Table of density of states near the Fermi level and work function for films with (11-20) faces

The table lists density of states near the Fermi level and work function for 21 films with (11-20) faces. All values were calculated at the PBEsol level with Quantum ESPRESSO 7.5.

\begin{tabular}{lrrrr}
\hline
crystal & crystal structure & film & DOS within 0.2 eV of the Fermi level (states/eV per atom) & work function (eV) \\
\hline
Zr(11-20) & – & 8 Å, Zr at the surface & 1.20 & 3.2 \\
Zr2Ti2C3N(11-20) & R-3m & 6.3 Å & 0.45 & 3.2 \\
Zr5Hf3Al2(11-20) & – & 8 Å, Al at the surface & 1.29 & 3.6 \\
TiS(11-20) & – & 11 Å, S at the surface & 0.82 & 3.6 \\
Ti4HgPbC2(11-20) & P-6m2 & 6.3 Å & 0.97 & 3.7 \\
MgPb2(11-20) & P-6m2 & 5.2 Å & 0.43 & 3.8 \\
LaHg2(11-20) & P6/mmm & 12.5 Å & 0.85 & 3.9 \\
Ti3WC4(11-20) & R-3m & 6.1 Å & 0.41 & 4.0 \\
NbCu(11-20) & NiAs type & 6.0 Å & 1.09 & 4.0 \\
NbSiC2(11-20) & R3m & 8.0 Å & 0.29 & 4.0 \\
ZrMoP2(11-20) & P-6m2 & 4.9 Å & 0.52 & 4.1 \\
RuMo(11-20) & WC type & 8.2 Å & 1.02 & 4.3 \\
CoAg(11-20) & R-3m & 8.0 Å & 1.18 & 4.3 \\
GaInSbN(11-20) & R3m & 9.7 Å & 0.12 & 4.3 \\
TaAs(11-20) & WC type & 11.8 Å & 0.39 & 4.3 \\
ScAuSi(11-20) & P-6m2 & 8.4 Å & 0.58 & 4.4 \\
MoN(11-20) & WC type & 8.5 Å & 0.63 & 4.4 \\
CrPtTe2(11-20) & P-3m1 & 4.2 Å & 0.52 & 4.5 \\
FeCo5(11-20) & P-6m2 & 6.1 Å & 0.94 & 4.5 \\
WN(11-20) & WC type & 5.7 Å & 0.34 & 4.5 \\
NbWMo(11-20) & P3m1 & 6.7 Å & 0.98 & 4.7 \\
\hline
\end{tabular}

The density of states near the Fermi level ranges from 0.12 states/eV per atom for GaInSbN(11-20) to 1.29 states/eV per atom for Zr5Hf3Al2(11-20). The work function does not follow the density of states near the Fermi level in any obvious way. Zr(11-20) and CoAg(11-20) have nearly the same density of states near the Fermi level, 1.20 states/eV per atom and 1.18 states/eV per atom. Their work function differs clearly: 3.2 eV against 4.3 eV.